Listed below are 7 sheets that contain selenium with their band gap and ionisation energy, all calculated with PBE+D3(BJ) in VASP 6.6.1.

| crystal | form | band gap (eV) | ionisation energy (eV) |
|---|---|---|---|
| PtSeS | 4 layers | 0.00 | 4.516 |
| PtSe2 | parallel, Se over Pt | 0.66 | 5.143 |
| Re3Se4Cl | single layer | 1.15 | 6.300 |
| Sb2Se3 | parallel, Se over Sb | 0.32 | 5.161 |
| Y2Se3 | 2 layers | 1.80 | 6.513 |
| ZrHfSe4 | 4 layers | 0.24 | 5.444 |
| HfPt2Se6 | single layer | 0.72 | 5.158 |

In general, a higher ionisation energy goes with a larger band gap in this table. For ZrHfSe4 (ionisation energy 5.444 eV, band gap 0.24 eV) and PtSe2 (ionisation energy 5.143 eV, band gap 0.66 eV), the tendency fails: the higher ionisation energy belongs to ZrHfSe4, yet its band gap is smaller.